I ran LDA calculations in GPAW 26.7.0 for 8 crystals of space group P4/nmm, and the table below gives the band gap and minimum optical phonon frequency that came out of them.

| crystal | band gap (eV) | min. optical phonon at Γ (cm⁻¹) |
|---|---|---|
| ZrSiS | 0.0 | 135.9 |
| KPbSb | 0.0 | 38.6 |
| HfSiSe | 0.0 | 98.3 |
| NaAgSe | 0.0 | 53.8 |
| NaCuS | 0.4 | 95.9 |
| GeO | 0.7 | 130.7 |
| CuI | 1.4 | 14.7 |
| KLiS | 3.2 | 114.9 |

Between the band gap and the minimum optical phonon frequency I can see no clear relation in this table.